Bulk modulus, formation energy and Young's modulus of crystals of space group Pmm2

The following table collects bulk modulus, formation energy and Young's modulus for 14 crystals of space group Pmm2. These are calculated values, obtained with MACE-MPA-0 using MACE.

| crystal | bulk modulus (GPa) | formation energy (eV/atom) | Young's modulus (GPa) |
|---|---|---|---|
| Ge7Pb | 60.15 | 0.10 | 76 |
| VWCN | 309.51 | -0.39 | 339 |
| ZrTiCr2N4 | 210.07 | -1.06 | 236 |
| MgCd2SnO4 | 52.03 | -1.55 | 39 |
| Mn4TeSe3 | 49.15 | -0.33 | 63 |
| PtIrRuW | 347.62 | -0.17 | 401 |
| CoNiRu | 227.23 | 0.11 | 299 |
| Ti2PdPt | 167.54 | -0.75 | 111 |
| SiGe2Pb | 49.10 | 0.22 | 52 |
| Co6NiRu | 211.36 | 0.07 | 254 |
| Al2InBSb2AsP | 63.17 | -0.01 | 67 |
| Cd4Te2SeS | 38.75 | -0.54 | 36 |
| Al5NiAg2 | 92.79 | -0.10 | 76 |
| K2La2BiSb | 30.73 | -0.47 | 38 |

The formation energy of SiGe2Pb, 0.22 eV/atom, is the highest in the table, while that of MgCd2SnO4, -1.55 eV/atom, is the lowest. Knowing the formation energy of a crystal here tells us little about its Young's modulus. Among the crystals, 3 contain nickel. Their mean formation energy is 0.03 eV/atom, against -0.45 eV/atom for the other crystals.